For 10 point defects in crystals that contain nitrogen, we calculated the distance to the site's neighbours, change in volume per atom and maximum atomic spin moment using PBEsol as implemented in VASP, and the results are collected here.

| crystal | crystal structure | defect | mean distance to neighbours (Å) | change in volume (%) | max. spin moment of an atom (μB) |
|---|---|---|---|---|---|
| GaN | wurtzite | Mn-doped, cell of 36 atoms | 1.9608 | 0.11 | 3.455 |
| TiCrN2 | P4/mmm | 25% Mo | 2.1382 | 1.60 | 2.264 |
| YSc3Al2N6 | Cm | 5.56% C | 2.2857 | 1.18 | 0.300 |
| YAlN2 | P3m1 | 16.7% C | 2.1708 | 2.14 | 0.300 |
| AlB5N6 | R3 | C-doped, cell of 48 atoms | 1.5790 | 0.57 | 0.294 |
| AlN | zinc blende | C-doped, cell of 32 atoms | 1.9541 | 1.16 | 0.260 |
| Si5SnN8 | Pm | 6.25% O | 1.6916 | 1.87 | 0.245 |
| YAl2N3 | Cmc2_1 | 25% Zn | 2.0218 | 2.19 | 0.174 |
| YAl5N6 | P3m1 | Pb-doped, cell of 36 atoms | 2.3051 | 3.29 | 0.174 |
| Ge3Sn3N8 | R-3m | In-doped, cell of 28 atoms | 2.0985 | 3.26 | 0.090 |

Crystals with a larger maximum atomic spin moment tend to have a smaller change in volume per atom. The trend does not hold for TiCrN2 with 25% Mo and C-doped AlB5N6. Although TiCrN2 with 25% Mo has the larger maximum atomic spin moment (2.264 μB versus 0.294 μB), its change in volume per atom of 1.60 % is larger than the 0.57 % of C-doped AlB5N6. YAlN2 with 16.7% C and C-doped AlN do not follow the tendency either, since YAlN2 with 16.7% C has the larger maximum atomic spin moment (0.300 μB vs. 0.260 μB) while its change in volume per atom is larger than that of C-doped AlN (2.14 % vs. 1.16 %). The change in volume per atom ranges from 0.11 % for Mn-doped GaN to 3.29 % for Pb-doped YAl5N6.